## Crystals that contain carbon: density, formation energy and volume per atom

Below you find the density, formation energy and volume per atom of 11 crystals that contain carbon. None of these values were measured. They were calculated with PET-OMat-S in UPET. The column with the mean atomic mass needs no calculation. You can get it from the formula alone.

| crystal | density (g/cm³) | formation energy (eV/atom) | mean atomic mass (u) | volume per atom (Å³) |
|---|---|---|---|---|
| Hf6C5 (C2/m) | 12.5 | -0.98 | 102.8 | 13.71 |
| TaWSiC (Pmm2) | 12.2 | -0.04 | 101.2 | 13.76 |
| Ta2NbMoC3 (Pm) | 11.4 | -0.44 | 83.8 | 12.22 |
| Hf2TiMoC4 (C2/m) | 10.1 | -0.73 | 68.6 | 11.31 |
| Ge3C (P2/m) | 5.3 | 0.51 | 57.5 | 18.09 |
| ZrNbC2 (P4/mmm) | 7.1 | -0.73 | 52.0 | 12.16 |
| ZrSi5Ge3C3 (Pm) | 4.3 | 0.22 | 40.5 | 15.69 |
| ZrC2 (P6/mmm) | 6.4 | 0.70 | 38.4 | 9.97 |
| Ti3V3Al2C4 (P3m1) | 4.6 | -0.68 | 33.2 | 11.91 |
| Ti2VC2N (I4mm) | 5.3 | -1.04 | 30.8 | 9.62 |
| Ti2CN (P-6m2) | 4.3 | -1.20 | 30.4 | 11.70 |

There is a tendency in the table. Crystals with a higher density generally show a higher mean atomic mass. It holds for most crystals, but not necessarily for all. Not every crystal follows this trend. Compare Ti2VC2N with ZrSi5Ge3C3. Ti2VC2N has the higher density of the two, 5.3 g/cm³ against 4.3 g/cm³. Yet its mean atomic mass is lower, 30.8 u against 40.5 u. Why is ZrSi5Ge3C3 less dense than Ti2VC2N? Its atoms are heavier, so that is not the answer. The answer is space. Each atom of ZrSi5Ge3C3 has 15.69 Å³, while each atom of Ti2VC2N has 9.62 Å³. Density is mean atomic mass over volume per atom, and here the volume wins.